**Calculated density of states near the Fermi level and net spin moment per atom for crystals that contain nickel**

For 7 crystals that contain nickel, the density of states near the Fermi level and net spin moment per atom given here were computed at the PBEsol level using FLEUR. All calculations start from structures relaxed with LDA. Of the quantities listed, the mean atomic mass is the one determined by the formula and not by the calculations.

| crystal | DOS within 0.2 eV of the Fermi level (states/eV per atom) | net moment per atom (μB) | mean atomic mass (u) |
|---|---|---|---|
| NiMoSi (half-Heusler) | 1.2 | 0.378 | 61 |
| MnZn2Ni (P4/mmm) | 0.6 | 0.669 | 61 |
| MnNiP (P-62m) | 0.6 | 0.725 | 48 |
| CoNiC2 (P4/mmm) | 0.7 | 0.224 | 35 |
| MnFe2Ni3 (P4/mmm) | 1.0 | 1.138 | 57 |
| Co4Ni3Cu (Pmmm) | 1.1 | 1.070 | 59 |
| CoNi4PdPt2 (Pmmm) | 1.3 | 0.670 | 99 |

Comparing the density of states near the Fermi level with the net spin moment per atom across the table reveals no consistent pattern. Among the crystals listed, MnFe2Ni3 has the largest net spin moment per atom, at 1.138 μB, while CoNiC2 has the smallest, at 0.224 μB.